# Calculated volumes per atom of crystals that contain tellurium

Calculations with PBE, run in VASP, supplied the volumes per atom of the 12 crystals that contain tellurium collected in the table below. The mean atomic mass does not come from the calculations at all but simply from the composition in the formula.

| crystal | structure | volume per atom (Å³) | mean atomic mass (u) |
|---|---|---|---|
| HfSnTe4 | I-4 | 41.149 | 134.60 |
| In2CdTe4 | P1 | 37.213 | 121.78 |
| Hg5Te3Se2 | Cm | 34.344 | 154.37 |
| BiSb3Te5Se | Cm | 33.981 | 129.12 |
| ZnHgSiTe4 | I-4 | 33.506 | 114.92 |
| MgCdHg2Te3S | Amm2 | 33.312 | 119.09 |
| ZnSnPb4Te6 | P-3m1 | 32.963 | 148.21 |
| MgZnTe2 | P-4m2 | 31.961 | 86.22 |
| Cd4TeSe3 | Pmm2 | 31.333 | 101.77 |
| Cd4Te2SeS | P4/mmm | 25.669 | 101.98 |
| YNbTe2 | P-3m1 | 24.923 | 109.25 |
| LiTeH | Pmc2_1 | 23.710 | 45.18 |

Broadly speaking, a higher mean atomic mass goes hand in hand with a larger volume per atom in this table. Not every crystal follows suit. Although ZnSnPb4Te6 exceeds In2CdTe4 in mean atomic mass, with 148.21 u against 121.78 u, its volume per atom of 32.963 Å³ is smaller than that of In2CdTe4, which is 37.213 Å³. The largest volume per atom in the table belongs to HfSnTe4, at 41.149 Å³, while LiTeH sits at the other end with 23.710 Å³.